The values in the following table are volume per atom, formation energy and effective hole mass for 6 crystals that contain ruthenium, all computed with PBEsol in the unnamed code.

| crystal | volume per atom (Å³) | formation energy (eV/atom) | hole mass (mₑ) |
|---|---|---|---|
| TiAl2Ru (F-43m) | 14.16 | -0.56 | 0.6 |
| RuOsP4 (P2_1/c) | 14.42 | -0.66 | 0.4 |
| RuTeSe (Pmn2_1) | 20.22 | -0.38 | 0.5 |
| RuAs4 (P-1) | 18.72 | -0.19 | 0.5 |
| RuOs3P8 (C2/m) | 14.49 | -0.63 | 0.4 |
| Ru3OsP8 (C2/m) | 14.35 | -0.68 | 0.3 |

- The largest effective hole mass in the table belongs to TiAl2Ru (0.6 mₑ), the smallest to Ru3OsP8 (0.3 mₑ).
- Broadly, a higher formation energy comes with a larger effective hole mass in this table, although the pattern is not strict.
- Compare RuAs4 and TiAl2Ru: formation energy -0.19 eV/atom and -0.56 eV/atom, effective hole mass 0.5 mₑ and 0.6 mₑ. Here the crystal with the higher formation energy has the smaller effective hole mass, against the trend.
- Taking the 3 crystals that contain phosphorus separately, their mean effective hole mass comes to 0.4 mₑ, while the others average 0.5 mₑ.